Calculations with rev-vdW-DF2 in CP2K provided the minimum direct gaps of 10 crystals that contain barium, which are listed in the table below. Before these calculations, all structures were relaxed with PBEsol. The mean atomic mass requires no calculation, since it is determined by the formula alone.

| crystal | structure | minimum direct gap (eV) | mean atomic mass (u) |
|---|---|---|---|
| BaZnAsF | P4/nmm | 0.18 | 74.2 |
| BaCu2S2 | I4/mmm | 0.23 | 65.7 |
| Ba2TiPbO6 | P4/mmm | 0.53 | 62.6 |
| Ba2ZnTeO6 | Fm-3m | 0.72 | 56.4 |
| Ba2ZnMoO6 | Fm-3m | 2.45 | 53.2 |
| Ba2ZrTiO6 | P4mm | 2.45 | 51.0 |
| BaTiB2O6 | R-3 | 2.64 | 30.3 |
| Ba2ZnWO6 | Fm-3m | 3.21 | 62.0 |
| Ba3NbGa3Si2O14 | P321 | 3.65 | 43.2 |
| BaMg2F6 | P-3m1 | 5.83 | 33.3 |

In general, a higher mean atomic mass goes with a smaller minimum direct gap, although the trend is not strict. The trend does not hold for Ba2ZnWO6 and Ba2ZrTiO6. Although the mean atomic mass of Ba2ZnWO6 is higher, at 62.0 u compared with 51.0 u, its minimum direct gap is larger: 3.21 eV against 2.45 eV. Of all entries, BaMg2F6 shows the largest minimum direct gap and BaZnAsF the smallest, with values of 5.83 eV and 0.18 eV.